## Computed density and volume per atom of crystals that contain yttrium

This table holds the density and volume per atom that I calculated for 12 crystals that contain yttrium. The calculations were done with PET-OMat-S in UPET. The mean atomic mass is not a result of the calculations. It follows directly from the formula.

```
crystal           density (g/cm³)  volume per atom (Å³)  mean atomic mass (u)
YHf (C2/m)                   8.33                 26.66                   134
YCo5 (P6/mmm)                7.75                 13.70                    64
GdYAl4 (F-43m)               4.78                 20.51                    59
YScInN3 (C2/m)               6.11                 13.17                    48
Y4Sc2GaInN8 (Cm)             5.82                 13.24                    46
TbYAl8 (Imm2)                4.03                 19.12                    46
Y2O3 (R-3c)                  5.08                 14.75                    45
YAlO3 (P6_3/mmc)             4.54                 12.00                    33
YAlO3 (R-3)                  4.73                 11.51                    33
YSc6AlN8 (C2/m)              4.44                 11.63                    31
YScAl2N4 (Pmmm)              4.52                 11.19                    30
Y2Al5BN8 (P3m1)              3.82                 11.84                    27
```

I find the largest volume per atom for YHf (26.66 Å³) and the smallest for YScAl2N4 (11.19 Å³). On the whole, a higher mean atomic mass goes with a larger volume per atom in this table.

An exception is YScInN3: its mean atomic mass (48 u) is higher than that of Y2O3 (45 u), yet its volume per atom (13.17 Å³) is smaller than that of Y2O3 (14.75 Å³). The mean volume per atom is 12.21 Å³ for the 5 crystals that contain nitrogen and 16.89 Å³ for those that do not.